The table below lists the minimum direct gap and interlayer binding energy of 7 sheets that contain bismuth. All values were calculated with r2SCAN+D3(BJ) using GPAW 26.7.0.

```
crystal,form,minimum direct gap (eV),binding energy of the two layers (J/m²)
BiSbTe2S,"parallel, Te over Te",0.75,0.316
Bi2TeSe2,"parallel, Se over Te",1.09,0.311
Bi2Te2Se,"turned 180°, Te over Te",0.87,0.303
Bi2Te2S,"turned 180°, Te over S",0.98,0.296
BiSbTe2Se,"parallel, Te over Sb",0.78,0.291
Bi2S3,"turned 180°, S over Bi",1.12,0.290
BiSbSe3,"parallel, Se over Sb",0.74,0.289
```

Of all the crystals listed, BiSbTe2S has the highest interlayer binding energy, at 0.316 J/m². The lowest interlayer binding energy belongs to BiSbSe3, at 0.289 J/m². No clear connection between the minimum direct gap and the interlayer binding energy can be seen among the crystals listed.